Below, 9 films that contain silicon are compared by their band gap, ionisation energy and electron affinity, each calculated with PW91 as implemented in GPAW 26.7.0. Before these calculations, all structures were relaxed with PBE.

| crystal | crystal structure | film | band gap (eV) | ionisation energy (eV) | electron affinity (eV) |
|---|---|---|---|---|---|
| Cd2Si2As3P(11-20) | – | 8 Å, P at the surface | 0.4 | 4.94 | 4.5 |
| Si3Ge4C(11-20) | P3m1 | 3.8 Å | 0.5 | 4.79 | 4.3 |
| ZnSiP2(110) | I-42d | 17.2 Å | 0.9 | 5.58 | 4.6 |
| SiGe(110) | zinc blende | 9.9 Å, H-capped | 1.2 | 4.49 | 3.3 |
| SiSn(11-20) | R-3m | 6.4 Å, H-capped | 1.3 | 4.75 | 3.5 |
| Si5Sn(11-20) | P3m1 | 4.0 Å, H-capped | 2.1 | 5.16 | 3.1 |
| Si3N4(0001) | P6_3/m | 5.9 Å | 2.3 | 6.20 | 3.9 |
| SiO2(001) | P4_12_12 | 12.4 Å | 4.1 | 7.89 | 3.8 |
| SiGeO4(110) | C222_1 | 5.1 Å | 4.2 | 8.48 | 4.3 |

Among these crystals, SiGeO4(110) has the largest band gap at 4.2 eV, while Cd2Si2As3P(11-20) has the smallest at 0.4 eV. There is a general trend for the ionisation energy to be higher where the band gap is larger. Still, there are departures from the trend, such as SiGe(110) and Cd2Si2As3P(11-20). Here SiGe(110) has the larger band gap, at 1.2 eV against 0.4 eV, while its ionisation energy is lower, at 4.49 eV against 4.94 eV.